## Refractive index at 193 nm and refractive index at 589 nm for a set of crystals that contain oxygen

In VASP 6.6.1, we ran r2SCAN (shifted to the DD-RSH-CAM gap) calculations on 15 crystals that contain oxygen. The table holds the resulting refractive index at 193 nm and refractive index at 589 nm.

```
crystal	structure	refractive index at 193 nm	refractive index at 589 nm
TaNbIn2O8	P2	2.8	2.02
TeO2	P4_12_12	2.6	2.18
Zr3HfO8	I-42m	2.5	2.08
Y2TaNbO8	P2	2.5	2.01
Sr2TaAlO6	Fm-3m	2.3	1.92
Li3NbO4	I-43m	2.2	1.88
Ca2GeO4	I4/mmm	2.0	1.77
BaHfSb2O8	P-3m1	2.0	1.68
Li3BiO4	I-43m	1.9	1.93
BaHfN2O8	P-3m1	1.8	1.66
BaHfAs2O8	P-3m1	1.8	1.63
BeO	P4_2/mnm	1.6	1.57
KO	P4_2/mnm	1.6	1.47
LiO	P4_2/mnm	1.5	1.44
SiO2	P3_221	1.5	1.43
```

Crystals with a higher refractive index at 589 nm tend to have a higher refractive index at 193 nm as well. Not every pair fits. Take Li3BiO4 (refractive index at 589 nm 1.93, refractive index at 193 nm 1.9) and Li3NbO4 (refractive index at 589 nm 1.88, refractive index at 193 nm 2.2): Li3BiO4 has the higher refractive index at 589 nm, yet its refractive index at 193 nm is lower.